# Young's moduli for a set of crystals of space group Pmm2

Calculations with PET-MAD-S 1.6 in UPET 0.3.1 were carried out for 12 crystals of space group Pmm2, and the resulting Young's moduli are tabulated below. The column of mean atomic masses was derived from the formulas, not from the calculations.

```
crystal       Young's modulus (GPa)  mean atomic mass (u)
TaVP2                         287.4                    73
TiNbMo2Si4                    193.8                    56
TaNb3Sb4                      132.1                   118
AlGaIn2SbAs3                   76.5                    84
AlGa3BiSb3                     68.7                   101
AlInBiP                        65.4                    95
BaCaCd2Si2                     63.8                    76
AlGaIn2Sb4                     59.6                   102
Be2Cd4Te5Se                    51.1                    99
Ba4AlSn3                       41.4                   117
MgCdHg2Se4                     38.2                   107
Hg4SeS3                        34.9                   122
```

Of the crystals listed, TaVP2 has the highest Young's modulus (287.4 GPa), while Hg4SeS3 has the lowest Young's modulus (34.9 GPa). On the whole, a higher mean atomic mass is accompanied by a lower Young's modulus, though some exceptions occur. Exceptions do occur. For TaNb3Sb4, a mean atomic mass of 118 u is found together with a Young's modulus of 132.1 GPa, and for Be2Cd4Te5Se, a mean atomic mass of 99 u together with a Young's modulus of 51.1 GPa. Thus TaNb3Sb4 has the higher mean atomic mass, but its Young's modulus is higher. A mean Young's modulus of 41.4 GPa is obtained for the 3 crystals that contain selenium, and one of 109.9 GPa for the rest.